# Outward shift of the neighbours and maximum shift of a host atom of point defects in crystals that contain germanium

For 9 point defects in crystals that contain germanium, the table gives the outward shift of the neighbours and maximum shift of a host atom as calculated with GFN1-xTB in tblite 0.8.0.

<table>
<tr><th>crystal</th><th>crystal structure</th><th>defect</th><th>mean outward shift of neighbours (Å)</th><th>max. shift of a host atom (Å)</th></tr>
<tr><td>Si7Ge3</td><td>Cm</td><td>Ge-on-Si antisite (site 7 of 7), cell of 30 atoms</td><td>0.0</td><td>0.05</td></tr>
<tr><td>Si4Ge11C</td><td>Pm</td><td>Si vacancy (site 1 of 4), cell of 31 atoms</td><td>-0.1</td><td>0.13</td></tr>
<tr><td>Si2GeSn</td><td>R3m</td><td>Si-on-Ge antisite, cell of 28 atoms</td><td>-0.1</td><td>0.06</td></tr>
<tr><td>Ge5Sn3</td><td>P-43m</td><td>Sn vacancy, cell of 31 atoms</td><td>-0.3</td><td>0.36</td></tr>
<tr><td>Si6Ge5Sn</td><td>P3m1</td><td>Ge-on-Si antisite (site 2 of 6), cell of 36 atoms</td><td>0.0</td><td>0.06</td></tr>
<tr><td>Ge7Sn</td><td>Pmn2_1</td><td>Ge vacancy (site 1 of 7), cell of 31 atoms</td><td>-0.5</td><td>2.02</td></tr>
<tr><td>Ge9Sn</td><td>R3m</td><td>Ge vacancy (site 4 of 9), cell of 29 atoms</td><td>-0.1</td><td>0.09</td></tr>
<tr><td>Si2Ge</td><td>Pm</td><td>Ge vacancy (site 2 of 4), cell of 23 atoms</td><td>-0.2</td><td>0.37</td></tr>
<tr><td>Si3Ge4Sn</td><td>Pmm2</td><td>Si-on-Sn antisite, cell of 32 atoms</td><td>-0.2</td><td>0.18</td></tr>
</table>

In most cases, a crystal with a larger maximum shift of a host atom has a smaller outward shift of the neighbours. The tendency does not hold for the Ge vacancy in Si2Ge and the Sn vacancy in Ge5Sn3: the Ge vacancy in Si2Ge has the larger maximum shift of a host atom, 0.37 Å against 0.36 Å, but a larger outward shift of the neighbours, -0.2 Å against -0.3 Å. Splitting the table, the 6 crystals that contain silicon give a mean maximum shift of a host atom of 0.14 Å and the remaining ones 0.82 Å.